The table lists 14 crystals with the wurtzite structure together with their Debye temperature, Poisson's ratio, elastic constant C11 and lattice parameter a, calculated with MACE-MPA-0+D3(BJ) in MACE 0.3.16.

| crystal | elastic Debye temperature (K) | Poisson's ratio | C11 (GPa) | a (Å) |
|---|---|---|---|---|
| AlN | 870 | 0.25 | 374 | 3.114 |
| GaN | 595 | 0.24 | 314 | 3.180 |
| InN | 366 | 0.31 | 196 | 3.567 |
| GaP | 383 | 0.29 | 136 | 3.849 |
| CdO | 207 | 0.42 | 130 | 3.667 |
| GaAs | 301 | 0.30 | 124 | 4.007 |
| ZnSe | 263 | 0.33 | 101 | 4.013 |
| AlSb | 260 | 0.32 | 94 | 4.342 |
| InAs | 219 | 0.33 | 88 | 4.323 |
| ZnTe | 204 | 0.33 | 79 | 4.328 |
| MgSe | 252 | 0.35 | 74 | 4.209 |
| CdSe | 159 | 0.38 | 60 | 4.343 |
| CdTe | 138 | 0.38 | 53 | 4.625 |
| AgI | 89 | 0.43 | 35 | 4.577 |

A higher elastic constant C11 goes, as a rule, with a smaller lattice parameter a. A counterexample is provided by AlSb and MgSe. The elastic constant C11 is 94 GPa for AlSb and 74 GPa for MgSe, so that of AlSb is higher. The lattice parameter a is 4.342 Å for AlSb and 4.209 Å for MgSe, so that of AlSb is larger. For AlN 3.114 Å, GaN 3.180 Å, InN 3.567 Å, in which one element moves down its group, each step brings an increase in lattice parameter a.